## Formation energy and band gap computed for crystals of space group Pnma

This section treats 9 crystals of space group Pnma. The table gives their formation energy and band gap, each computed with LDA in the unnamed code.

```
crystal	formation energy (eV/atom)	band gap (eV)
BaI2	-2.20	2.930
Sm2Te3	-1.37	0.000
Sm2S3	-2.07	0.000
LiMoPO5	-2.38	0.000
LiTiPO5	-2.95	3.311
CaCo2O4	-1.98	0.365
NiGe	-0.39	0.000
LiGePO5	-2.38	3.576
BaCl2	-2.82	4.643
```

- The formation energy spans a range from -2.95 eV/atom for LiTiPO5 to -0.39 eV/atom for NiGe.
- As a rule, though not without exception, the crystals with the higher formation energy show the smaller band gap.
- CaCo2O4 and LiMoPO5 depart from the trend. With a formation energy of -1.98 eV/atom, CaCo2O4 exceeds LiMoPO5 (-2.38 eV/atom), yet the band gap of CaCo2O4, 0.365 eV, is larger than that of LiMoPO5, 0.000 eV.
- If we separate the 3 crystals that contain phosphorus from the rest, their mean formation energy is -2.57 eV/atom, against -1.80 eV/atom for the remainder.